Calculated density, formation energy and mean nearest-neighbour distance of crystals that contain titanium

For 7 crystals that contain titanium, the density, formation energy and mean nearest-neighbour distance were computed with PET-OMat-S using UPET 0.3.1, and the results are collected in the following table. The mean atomic mass in the table is not a calculated result but follows from the chemical formula.

\begin{tabular}{lrrrr}
\hline
crystal & density (g/cm³) & mean atomic mass (u) & formation energy (eV/atom) & mean nearest-neighbour distance (Å) \\
\hline
TiAl2W (I4/mmm) & 7.590 & 71.42 & -0.22 & 2.75 \\
Ti6Si2B (P-62m) & 4.440 & 39.35 & -0.64 & 2.50 \\
Zr2TiC3 (Immm) & 6.060 & 44.39 & -0.84 & 2.27 \\
Ti4Nb4Si5Ge3 (Pm) & 5.974 & 57.59 & -0.40 & 2.61 \\
TiNb5 (P2/m) & 7.829 & 85.40 & 0.01 & 2.83 \\
TiAlCoPt (Pmmm) & 9.762 & 82.22 & -0.70 & 2.62 \\
ZrTi2PdSi4 (Pmmm) & 5.435 & 50.71 & -0.46 & 2.59 \\
\hline
\end{tabular}

In general, the mean nearest-neighbour distance is larger where the mean atomic mass is higher. Compare Zr2TiC3 and Ti6Si2B: the mean atomic mass is higher for Zr2TiC3 (44.39 u against 39.35 u), whereas the mean nearest-neighbour distance of Zr2TiC3 is smaller (2.27 Å against 2.50 Å). This does not follow the tendency. The mean nearest-neighbour distances range from 2.27 Å for Zr2TiC3 to 2.83 Å for TiNb5.

Calculations of this kind do not show whether all of these crystals can be made, and some of them exist only on paper.